Surface energy, mean nearest-neighbour distance, work function and density of states near the Fermi level of films with (010) faces

Here we have 8 films with (010) faces, and the table gives their surface energy, mean nearest-neighbour distance, work function and density of states near the Fermi level as we calculate them with PBEsol in SIESTA.

| crystal | crystal structure | film | surface energy (J/m²) | mean nearest-neighbour distance (Å) | work function (eV) | DOS within 0.2 eV of the Fermi level (states/eV per atom) |
|---|---|---|---|---|---|---|
| Pd3Pt2(010) | Immm | 7.9 Å | 2.17 | 2.6961 | 5.34 | 1.933 |
| InPb(010) | C2/m | 10.3 Å | 0.48 | 3.2558 | 3.69 | 0.496 |
| TiVSi4(010) | Amm2 | 7.0 Å | 2.09 | 2.4523 | 4.34 | 0.522 |
| MgCu2O3(010) | Pmmn | 4.7 Å | 1.69 | 2.0234 | 5.62 | 0.971 |
| InCd3(010) | Immm | 8.3 Å | 0.46 | 2.9474 | 3.85 | 0.330 |
| Ca2Cu(010) | Pnma | 6.2 Å | 0.89 | 2.7679 | 2.19 | 0.599 |
| Al2CuAg2(010) | Immm | 3.9 Å | 1.46 | 2.6115 | 3.97 | 0.527 |
| Al2RuN3(010) | Pmmn | 6.2 Å | 1.63 | 2.0224 | 4.01 | 0.572 |

If we compare any two crystals, the one with the higher surface energy most often has the larger work function as well. Ca2Cu(010) breaks this: its surface energy is 0.89 J/m² against 0.46 J/m² for InCd3(010), so it has the higher surface energy, yet its work function of 2.19 eV is smaller than the 3.85 eV of InCd3(010).